# Point defects in crystals that contain tungsten, calculated defect formation energy and maximum gap near the Fermi level

Calculated defect formation energy and maximum gap near the Fermi level for 17 point defects in crystals that contain tungsten. Method PBE+D3(BJ), program GPAW.

```
crystal       crystal structure                                                                         defect  defect formation energy (eV)  max. gap near the Fermi level (eV)
WMo3Se4S4                  P3m1                                      S vacancy (site 1 of 4), cell of 35 atoms                          3.63                                0.48
WMoSe2S2                     Pm                      W-on-Mo antisite (next to 1 S and 5 Se), cell of 24 atoms                          0.31                                0.78
W2Mo2Se3S5                 P3m1                               W-on-Mo antisite (site 1 of 2), cell of 36 atoms                          0.14                                0.38
W4Se3S5                    P3m1                                     Se vacancy (site 3 of 3), cell of 35 atoms                          2.73                                0.77
W3MoS8                     Imm2                                      S vacancy (site 1 of 4), cell of 23 atoms                          3.50                                0.43
WMo3Te2Se3S3                 Pm                            Te vacancy (next to 1 Mo and 2 W), cell of 23 atoms                          2.36                                0.45
WMoSeS3                    P3m1                                            Se-on-Mo antisite, cell of 24 atoms                          5.86                                0.42
WMo2Se3S3                    Cm                                      S vacancy (site 1 of 3), cell of 26 atoms                          3.49                                0.38
W2Mo2TeSe7                 P3m1                     W-on-Mo antisite (next to 3 Se and 3 Te), cell of 36 atoms                          0.48                                0.65
WMoP2Cl2                   P3m1  Mo-on-W antisite, +2.25% biaxial strain in the (0001) plane, cell of 24 atoms                         -0.43                                0.37
W2Mo2SeS7                    Cm                               Se-on-W antisite (next to 6 S), cell of 24 atoms                          6.02                                0.46
WMo3Se8                   P-6m2                                              Se interstitial, cell of 37 atoms                          2.36                                0.46
W3MoSe3S5                    Cm                                      S vacancy (site 5 of 5), cell of 23 atoms                          3.56                                0.23
WS2                    P6_3/mmc                                               H interstitial, cell of 25 atoms                          1.66                                0.51
W2TeS3                     P3m1                                      S vacancy (site 2 of 3), cell of 23 atoms                          3.62                                0.45
WMoSe3S                    P3m1                                             Se-on-W antisite, cell of 24 atoms                          5.24                                0.33
W4Se5S3                      Cm                                      S vacancy (site 3 of 3), cell of 23 atoms                          3.75                                0.44
```

The W-on-Mo antisite in WMoSe2S2 has the largest maximum gap near the Fermi level in the table, 0.78 eV. The S vacancy in W3MoSe3S5 has the smallest, 0.23 eV. Defect formation energy versus maximum gap near the Fermi level: no discernible pattern.

The defects considered carry no charge, and their energies assume atoms exchanged with the pure elements.